For 14 crystals that contain palladium, volume per atom, formation energy and net spin moment per atom as calculated with PBE using VASP 6.6.1. Mean atomic mass follows from the formula, not from the calculations.

```
crystal        structure  volume per atom (Å³)  mean atomic mass (u)  formation energy (eV/atom)  net moment per atom (μB)
Ni3Pd              P-6m2                 12.24                  70.6                       0.095                      0.59
Hf3Ga3FePd2          P-6                 16.67                 112.6                      -0.655                      0.02
MnFe2Ni3Pd2         Pmm2                 12.79                  69.4                      -0.049                      1.55
Ni5Pd               C2/m                 11.74                  66.6                       0.039                      0.60
MnFe2PdAs8          P2/m                 16.30                  72.7                      -0.250                      0.14
Ni3Pd             I4/mmm                 12.09                  70.6                       0.031                      0.58
FeCoPd              P3m1                 13.03                  73.7                       0.075                      1.61
Y2Ni2Pd           P4/mbm                 18.63                  80.3                      -0.561                      0.00
Mn5CoPd10Sn4        R-3m                 16.14                  93.6                      -0.299                      1.15
Ni7Pd               Pmmm                 11.50                  64.7                       0.023                      0.60
Co4CuPd           P4/mmm                 14.93                  67.6                       0.733                      1.32
Fe2CoNi2Pd2Pt       Pmmm                 13.01                  87.0                      -0.080                      1.28
Mn2Pd3Si2           Pbam                 14.84                  69.3                      -0.344                      1.08
Y3FePd4Sn5          C2/m                 21.13                 103.2                      -0.677                      0.17
```

Mostly, a crystal with a larger volume per atom also has a higher mean atomic mass. Against the trend, Co4CuPd has a larger volume per atom than Ni3Pd (P-6m2), 14.93 Å³ against 12.24 Å³, while its mean atomic mass of 67.6 u is lower than the 70.6 u of Ni3Pd (P-6m2). Volume per atom is largest for Y3FePd4Sn5 (21.13 Å³) and smallest for Ni7Pd (11.50 Å³). MnFe2PdAs8 and Mn5CoPd10Sn4 have nearly the same volume per atom (16.30 Å³, 16.14 Å³) but clearly different mean atomic mass (72.7 u, 93.6 u). With PBE, volumes usually come out a little above measured values, and densities a little below.